Listed below are 7 sheets that contain hydrogen. For each, the effective electron mass, energy above the bulk and layer spacing were obtained by calculation with rev-vdW-DF2 in VASP 6.6.1.

| crystal | form | electron mass (mₑ) | energy above the bulk (J/m²) | layer spacing (Å) |
|---|---|---|---|---|
| ScHO2 | 2 layers | 0.921 | 0.800 | 6.516 |
| MgH2O2 | 2 layers | 0.802 | 0.483 | 4.669 |
| NiH2O2 | 2 layers | 0.758 | 0.552 | 4.495 |
| As3H5O10 | 2 layers | 0.617 | 0.599 | 5.449 |
| CdH2O2 | 3 layers | 0.311 | 0.484 | 4.629 |
| Si3H | 2 layers | 0.220 | 0.218 | 11.391 |
| GeH | 3 layers | 0.041 | 0.172 | 5.008 |

Crystals with a larger effective electron mass tend to have a higher energy above the bulk as well. A counterexample is provided by MgH2O2 and As3H5O10. The effective electron mass is 0.802 mₑ for MgH2O2 and 0.617 mₑ for As3H5O10, so that of MgH2O2 is larger. The energy above the bulk is 0.483 J/m² for MgH2O2 and 0.599 J/m² for As3H5O10, so that of MgH2O2 is lower. The energy above the bulk ranges from 0.172 J/m² for GeH to 0.800 J/m² for ScHO2.